**Computed surface energy, mean nearest-neighbour distance and density of states near the Fermi level of films that contain tin**

The values of surface energy, mean nearest-neighbour distance and density of states near the Fermi level in the table come from r2SCAN calculations in VASP 6.6.1 on 12 films that contain tin.

\begin{tabular}{lrrrrr}
\hline
crystal & crystal structure & film & surface energy (J/m²) & mean nearest-neighbour distance (Å) & DOS within 0.2 eV of the Fermi level (states/eV per atom) \\
\hline
Ag3Sn(100) & Pmmn & 9.6 Å & 0.7 & 2.9313 & 0.27 \\
Ge2Sn3(100) & P4/mbm & 12.0 Å & 0.3 & 2.8860 & 0.38 \\
GaSnTe2(110) & P4/mmm & 6.1 Å & 0.1 & 2.8831 & 0.47 \\
AuSn4(001) & Ccce & 9.8 Å & 0.4 & 2.7871 & 0.40 \\
PtSn4(110) & Ccce & 11.2 Å & 0.6 & 2.7219 & 0.38 \\
LiMgPdSn(110) & F-43m & 6.8 Å & 0.9 & 2.7105 & 0.38 \\
CdSnAs2(11-20) & R-3m & 6.0 Å & 0.7 & 2.6892 & 0.79 \\
PtSn(10-10) & NiAs type & 7.1 Å & 1.0 & 2.6869 & 0.46 \\
Mg2Cu2SnSb(100) & Pmn2\_1 & 4.3 Å & 0.9 & 2.5721 & 0.35 \\
Ni3Sn(111) & Cu3Au type & 6.4 Å & 1.5 & 2.5325 & 1.26 \\
Cu2AgSn(11-20) & P-6m2 & 4.1 Å & 0.9 & 2.4987 & 0.35 \\
Si4SnC(100) & Imm2 & 7.1 Å & 1.1 & 2.1450 & 0.27 \\
\hline
\end{tabular}

The surface energy does not follow the density of states near the Fermi level in any clear way here.